Formation energy and density of states near the Fermi level of crystals that contain hafnium

The table below lists formation energy and density of states near the Fermi level for 13 crystals that contain hafnium. All values are calculated, using r2SCAN in VASP.

```
crystal    structure  formation energy (eV/atom)  DOS within 0.2 eV of the Fermi level (states/eV per atom)
ZrHf4C5       I4/mmm                       -1.15                                                        0.1
Hf2SiC        Pmc2_1                       -0.43                                                        0.2
Hf3BN2          Immm                       -1.64                                                        0.2
Hf2TaC3         Immm                       -1.07                                                        0.2
HfTaC2          R-3m                       -1.00                                                        0.3
HfSiGe2        P-4m2                        0.35                                                        0.3
ZrHf4N5       I4/mmm                       -1.99                                                        0.3
HfTa2NbC4       Pmm2                       -0.85                                                        0.3
HfTi2CN2       P-3m1                       -1.70                                                        0.3
Hf2Al3          Fdd2                       -0.48                                                        0.5
HfNi2Sn      Heusler                       -0.50                                                        0.5
HfF2          I4/mmm                       -2.43                                                        0.5
HfTiV2Si4        R3m                       -0.33                                                        0.7
```

HfSiGe2 has the highest formation energy, at 0.35 eV/atom. HfF2 has the lowest, at -2.43 eV/atom. I looked for a relation between formation energy and density of states near the Fermi level. In this table there isn't a clear one.